**Calculated values for films that contain cobalt, maximum atomic orbital moment and work function**

The following table gives calculated maximum atomic orbital moment and work function for 9 films that contain cobalt. The calculations used PBEsol+SOC and were carried out in VASP. Structural relaxation was done separately, with PBEsol, ahead of the calculations reported here.

```
crystal                crystal structure                     film  max. orbital moment of an atom (μB)  work function (eV)
FeCoNi(0001)                           –  12 Å, Fe at the surface                                0.079               5.255
CoNi2(0001)                        P-3m1                   18.0 Å                                0.074               4.996
Co3Rh(311)                    Cu3Au type                    4.3 Å                                0.107               4.778
Co4Ni(100)                          C2/m                   10.6 Å                                0.112               4.632
TiNbCo(001)                            –  10 Å, Nb at the surface                                0.039               4.506
Al13Co6Ni3Ag2Ir6(110)                  –   8 Å, Ag at the surface                                0.040               4.488
TiCoGe(10-10)                      P-62m                    5.3 Å                                0.055               3.941
Ti2Co(100)                        I4/mmm                   11.8 Å                                0.041               3.853
TiVCo(001)                             –   10 Å, V at the surface                                0.016               3.772
```

The table shows a positive tendency between maximum atomic orbital moment and work function. A larger maximum atomic orbital moment mostly comes with a larger work function. A counterexample: Co4Ni(100) (maximum atomic orbital moment 0.112 μB, work function 4.632 eV) and FeCoNi(0001) (maximum atomic orbital moment 0.079 μB, work function 5.255 eV). The maximum atomic orbital moment of Co4Ni(100) is larger, yet its work function is smaller. Of the crystals listed, FeCoNi(0001) has the largest work function (5.255 eV) and TiVCo(001) has the smallest work function (3.772 eV).